I calculated the defect formation energy and gap between filled and empty levels of 8 point defects in crystals that contain selenium with PBE+D3(BJ) in VASP. The results are in the table.

```
crystal      crystal structure                                                                         defect  defect formation energy (eV)  gap between filled and empty levels (eV)
Sb8Se5S7                    Pm                                               H interstitial, cell of 41 atoms                           0.8                                       0.0
BiSb3Se6                   R3m                                              Sb interstitial, cell of 31 atoms                           2.1                                       0.0
Ga2In2TeSe3               P3m1                              Te-on-Se antisite (site 3 of 3), cell of 32 atoms                           0.4                                       0.1
BiSbTe2Se                  R3m  Sb-on-Bi antisite, +2.4% biaxial strain in the (0001) plane, cell of 35 atoms                           0.3                                       0.1
Ga8Te3Se3S2               P3m1                                     Se vacancy (site 2 of 3), cell of 47 atoms                           3.1                                       0.2
Ga2TeSe                  P-6m2                                            Te-on-Se antisite, cell of 32 atoms                           0.4                                       0.2
Sn2SeS3                   P3m1                            Sn vacancy (next to 3 S and 3 Se), cell of 23 atoms                           2.8                                       0.6
Ga3InSe2S2                P3m1                                            Ga-on-In antisite, cell of 32 atoms                          -0.3                                       1.0
```

Of the crystals, 3 contain antimony. Their mean gap between filled and empty levels is 0.0 eV, that of the others 0.4 eV. I see no clear link between the gap between filled and empty levels and the defect formation energy here. The defects are neutral, and their energies are for atoms exchanged with the pure elements.